Properties of crystals of space group Amm2: band gaps

Calculations with HSEsol in VASP supplied the band gaps shown below for 14 crystals of space group Amm2. The crystal structures had previously been relaxed with r2SCAN. The mean atomic mass requires no calculation beyond the formula itself.

| crystal | band gap (eV) | mean atomic mass (u) |
|---|---|---|
| KYHf2O6 | 5.47 | 58 |
| KYZr2O6 | 5.18 | 41 |
| NaLaHf2O6 | 5.15 | 61 |
| CsScHf2O6 | 5.09 | 63 |
| NaLaZr2O6 | 4.88 | 44 |
| Hf3SnO8 | 4.53 | 65 |
| Zr3TiO8 | 4.34 | 37 |
| ScNbPb2O6 | 3.79 | 65 |
| KYTi2O6 | 3.56 | 32 |
| Ga2In2AsP3 | 1.35 | 67 |
| Ba2NbBiO6 | 1.22 | 67 |
| AlAgTe2 | 0.00 | 98 |
| AlAgSe2 | 0.00 | 73 |
| Hf3Ti3Si4 | 0.00 | 79 |

On the whole, the mean atomic mass is lower where the band gap is larger. Compared with KYTi2O6, NaLaHf2O6 has the larger band gap (5.15 eV against 3.56 eV) and yet the higher mean atomic mass (61 u against 32 u). Splitting the table gives a mean band gap of 4.32 eV for the 10 crystals that contain oxygen and of 0.34 eV for all others.